The table lists 8 films that contain iodine together with their electron affinity, ionisation energy and minimum direct gap. All values were calculated with LDA in CP2K.

| crystal | crystal structure | film | electron affinity (eV) | ionisation energy (eV) | minimum direct gap (eV) |
|---|---|---|---|---|---|
| Ca2IN(11-20) | R-3m | 5.6 Å | 2.8 | 3.367 | 0.7 |
| In2IBr(010) | Amm2 | 4.6 Å | 3.6 | 5.454 | 1.8 |
| CsI(001) | – | 8 Å, Cs at the surface | 1.7 | 5.608 | 3.9 |
| RbI(001) | – | 8 Å, Rb at the surface | 2.1 | 5.771 | 3.6 |
| Hg2AsI(11-20) | R3m | 4.5 Å | 3.6 | 5.774 | 2.1 |
| KI(001) | – | 8 Å, K at the surface | 2.3 | 5.842 | 3.6 |
| TlI(001) | – | 8 Å, Tl at the surface | 3.1 | 6.027 | 2.9 |
| CsICl2(11-20) | R-3m | 6.0 Å | 4.1 | 6.239 | 2.4 |

For the electron affinity, the two ends of the range are CsICl2(11-20) and CsI(001). CsICl2(11-20) sits at the top with 4.1 eV, and CsI(001) sits at the bottom with 1.7 eV. On the whole, a larger minimum direct gap goes with a smaller electron affinity in this table. A few crystals may not follow this. Not every pair fits. Compare CsICl2(11-20) (minimum direct gap 2.4 eV, electron affinity 4.1 eV) with Ca2IN(11-20) (minimum direct gap 0.7 eV, electron affinity 2.8 eV). The minimum direct gap is larger for CsICl2(11-20), and yet the electron affinity is larger.